Maximum atomic spin moment and density of crystals of space group P-3m1: calculated values

The following table presents the maximum atomic spin moment and density of 15 crystals of space group P-3m1, as calculated with PBEsol using VASP 6.6.1.

```
crystal	max. spin moment of an atom (μB)	density (g/cm³)
EuCd2As2	6.6	7.29
SrEuAg2As2	6.6	7.20
Eu2O3	6.0	8.33
Li2CrO2	3.6	3.65
YMn2Sb2	3.4	6.44
CrFeTe2	3.0	8.14
Fe3Pd	2.9	9.15
Fe3Co2Pt	2.7	11.20
Li2MnF6	2.7	3.33
MnHgTe2	2.7	8.26
Fe2Co3Pt	2.6	11.53
Mn2Fe3Co	2.1	8.65
Cr3CN2	1.9	6.52
Zr7VN8	1.5	7.00
In2Fe9GeC3	1.2	8.63
```

The highest density in the table belongs to Fe2Co3Pt, with 11.53 g/cm³. The lowest density is that of Li2MnF6, with 3.33 g/cm³. The values given here reveal no systematic dependence of the density on the maximum atomic spin moment. Taken as a group, the 3 crystals that contain cobalt reach a mean density of 10.46 g/cm³. The mean for the rest of the table is 7.00 g/cm³.